The table gives densities of states near the Fermi level for 6 crystals of space group Pm-3n, calculated with WC in Elk. The structures used here had been relaxed with PBEsol. Mean atomic mass needs no calculation and is derived from the formula.

| crystal | mean atomic mass (u) | DOS within 0.2 eV of the Fermi level (states/eV per atom) |
|---|---|---|
| Nb3Ir | 117.73 | 0.679 |
| W | 183.84 | 0.309 |
| Ta | 180.95 | 1.056 |
| V3Ga | 55.64 | 1.824 |
| Ti3Ir | 83.96 | 1.353 |
| GaMo3 | 89.39 | 0.449 |

Mean atomic mass and density of states near the Fermi level tend to move in opposite directions in this table. Ta and GaMo3 go against this tendency. The mean atomic mass of Ta is 180.95 u and that of GaMo3 is 89.39 u, but the density of states near the Fermi level of Ta, 1.056 states/eV per atom, is higher than that of GaMo3, 0.449 states/eV per atom.